Calculated effective electron mass and shear modulus for crystals that contain calcium

The table below lists the effective electron mass and shear modulus of 9 crystals that contain calcium, all calculated with LDA in SIESTA.

| crystal | electron mass (mₑ) | shear modulus (GPa) |
|---|---|---|
| BaCaLi2H6 (Fm-3m) | 0.41 | 52.90 |
| CaMg3Se4 (Pm-3m) | 0.27 | 43.29 |
| Ca4SbPO (I4mm) | 0.21 | 41.48 |
| CaMgSe2 (P4/mmm) | 0.26 | 39.04 |
| NaCaP (P-62m) | 0.29 | 37.04 |
| CaPbSe2 (R-3m) | 0.19 | 32.98 |
| CaMg2Bi2 (P-3m1) | 0.05 | 26.41 |
| Ca3SnTe4 (Pm-3m) | 0.08 | 26.36 |
| CaAg2GeO4 (I-42m) | 0.22 | 10.35 |

There is a general tendency here: where the effective electron mass is larger, the shear modulus is usually higher as well. This does not hold for NaCaP and Ca4SbPO. The effective electron mass of NaCaP is larger (0.29 mₑ against 0.21 mₑ), but its shear modulus of 37.04 GPa is lower than the 41.48 GPa of Ca4SbPO. BaCaLi2H6 has the highest shear modulus in the table, at 52.90 GPa, while CaAg2GeO4 has the lowest shear modulus, at 10.35 GPa.